# Computed density of states near the Fermi level and defect formation energy across palladium vacancies

The table lists the density of states near the Fermi level and defect formation energy of 10 palladium vacancies, calculated with PBE in GPAW 26.7.0.

```
crystal	crystal structure	defect	DOS within 0.4 eV of the Fermi level (states/eV per atom)	defect formation energy (eV)
PdPt3Si4	Pm	Pd vacancy, cell of 31 atoms	0.267	1.6
NiPdGe	P4/nmm	Pd vacancy, cell of 23 atoms	0.266	1.4
Au2Pd	I4/mmm	Pd vacancy, cell of 26 atoms	0.435	0.6
PdSi	Pnma	Pd vacancy, cell of 31 atoms	0.284	2.0
NiPd2IrGe2	P-4m2	Pd vacancy, cell of 23 atoms	0.434	1.3
PdTeSe	P3m1	Pd vacancy, cell of 26 atoms	0.445	1.3
PdSe2	Pa-3	Pd vacancy, cell of 23 atoms	0.577	0.7
LaGa6Pd	P4/mmm	Pd vacancy, cell of 31 atoms	0.339	2.1
ZnPd2	Pnma	Pd vacancy (site 1 of 2), cell of 23 atoms	0.369	1.3
SrPd2As2	P4/nmm	Pd vacancy (4-fold site), cell of 29 atoms	0.502	1.1
```

- As the density of states near the Fermi level increases, the defect formation energy mostly decreases.
- The Pd vacancy in LaGa6Pd and the Pd vacancy in NiPdGe run against this tendency: the Pd vacancy in LaGa6Pd has the higher density of states near the Fermi level (0.339 states/eV per atom against 0.266 states/eV per atom), yet its defect formation energy is higher, 2.1 eV against 1.4 eV.
- The Pd vacancy in SrPd2As2 and the Pd vacancy in Au2Pd form a further exception. The density of states near the Fermi level of the Pd vacancy in SrPd2As2, 0.502 states/eV per atom, is higher than the 0.435 states/eV per atom of the Pd vacancy in Au2Pd, but its defect formation energy, 1.1 eV, is higher than the 0.6 eV of the Pd vacancy in Au2Pd.
- At 0.577 states/eV per atom, the density of states near the Fermi level of the Pd vacancy in PdSe2 is the highest in the set, and at 0.266 states/eV per atom, that of the Pd vacancy in NiPdGe is the lowest.
- The Pd vacancy in Au2Pd and the Pd vacancy in NiPd2IrGe2 have nearly the same density of states near the Fermi level, 0.435 states/eV per atom and 0.434 states/eV per atom, but clearly different defect formation energies: 0.6 eV and 1.3 eV.

The energies describe neutral defects, with atoms exchanged with the pure elements.